We calculated the density of states near the Fermi level and mean nearest-neighbour distance of 10 crystals of space group Pm with r2SCAN in GPAW 26.7.0. The table reports the results.

| crystal | DOS within 0.2 eV of the Fermi level (states/eV per atom) | mean nearest-neighbour distance (Å) |
|---|---|---|
| NbW2Mo | 0.39 | 2.7567 |
| Ta3WSi2Ge2 | 0.41 | 2.5928 |
| ZrHf2TiSi4 | 0.25 | 2.5589 |
| HfTiNb2Si4 | 0.46 | 2.5112 |
| ZrTi3Si4 | 0.28 | 2.5084 |
| PdPt3Si3Ge | 0.23 | 2.4342 |
| TaNbS5 | 0.54 | 2.3769 |
| NiPdSiGe | 0.26 | 2.3609 |
| Ni3IrSi3Ge | 0.25 | 2.3130 |
| NbW2CN2 | 0.31 | 2.0414 |

The mean nearest-neighbour distance does not follow the density of states near the Fermi level in any evident way. The mean nearest-neighbour distance is largest for NbW2Mo (2.7567 Å). It is smallest for NbW2CN2 (2.0414 Å).